# Crystals of space group Cmcm: maximum atomic spin moment and formation energy

The table below lists the maximum atomic spin moment and formation energy of 6 crystals of space group Cmcm, all calculated with PBEsol in CP2K.

| crystal | max. spin moment of an atom (μB) | formation energy (eV/atom) |
|---|---|---|
| FeNiSi | 1.828 | -0.30 |
| LaMnSi2 | 2.095 | -0.61 |
| Na2FeO4 | 1.292 | -1.38 |
| Rb2FeO4 | 1.289 | -1.47 |
| Li2FeO4 | 1.293 | -1.47 |
| K2FeO4 | 1.287 | -1.47 |

Where the formation energy is higher, the maximum atomic spin moment tends to be larger too. With a formation energy of -0.30 eV/atom, FeNiSi outranks LaMnSi2 at -0.61 eV/atom. Its maximum atomic spin moment, however, comes out smaller: 1.828 μB for FeNiSi against 2.095 μB for LaMnSi2.